**Computed elastic constant C33 and bulk modulus across crystals of space group P-4m2**

For 10 crystals of space group P-4m2, the elastic constant C33 and bulk modulus were calculated with PET-MAD-S 1.6 using UPET, and the table gives the results.

```
crystal      C33 (GPa)  bulk modulus (GPa)
NaIn3Sb2Te2       43.9                31.3
LiIn3Sb2Te2       39.9                32.2
Hg4Te3Se          48.1                39.9
GaInSb2           65.8                44.2
In2SbN            92.1                71.1
Ga2PN            170.4               122.7
Si3C             273.4               126.4
Al2PN            158.0               134.1
ScAlN2           227.9               167.0
MoSiC2           260.3               192.3
```

The bulk modulus ranges from 31.3 GPa for NaIn3Sb2Te2 to 192.3 GPa for MoSiC2. In most pairs, the crystal with the higher elastic constant C33 also has the higher bulk modulus.

Si3C and ScAlN2 run against this tendency: Si3C has the higher elastic constant C33 (273.4 GPa against 227.9 GPa), yet its bulk modulus is lower, 126.4 GPa against 167.0 GPa. A mean bulk modulus of 34.5 GPa holds for the 3 crystals that contain tellurium. The remaining ones average 122.5 GPa.